Below are the density of states near the Fermi level and work function of 9 films that contain hafnium, all calculated with PW91 in VASP. All structures had been relaxed beforehand with PBE.

| crystal | crystal structure | film | DOS within 0.2 eV of the Fermi level (states/eV per atom) | work function (eV) |
|---|---|---|---|---|
| Hf4CdPt(100) | – | 12 Å, Hf at the surface | 1.3 | 4.2 |
| Hf3TaCdPt(100) | – | 12 Å, Ta at the surface | 1.2 | 4.0 |
| Zr2Hf3Ni5(001) | – | 10 Å, Zr at the surface | 0.8 | 4.0 |
| HfNi(001) | – | 10 Å, Hf at the surface | 0.8 | 4.1 |
| ZrHfSi2(010) | Pmc2_1 | 15.9 Å | 0.6 | 3.9 |
| ZrHf2C3(10-10) | P-3m1 | 11.4 Å | 0.5 | 3.9 |
| HfTaO4(11-20) | R-3m | 7.1 Å | 0.4 | 2.9 |
| HfN(10-10) | NiAs type | 10.9 Å | 0.4 | 3.8 |
| HfNbO4(100) | Pmmn | 5.4 Å | 0.3 | 3.4 |

Looking at work function, Hf4CdPt(100) comes out highest at 4.2 eV and HfTaO4(11-20) lowest at 2.9 eV. On the whole, the work function rises with the density of states near the Fermi level in this table. Hf3TaCdPt(100) doesn't follow this. Its density of states near the Fermi level is higher than that of HfNi(001) (1.2 states/eV per atom against 0.8 states/eV per atom), yet its work function, 4.0 eV, is smaller than the 4.1 eV of HfNi(001).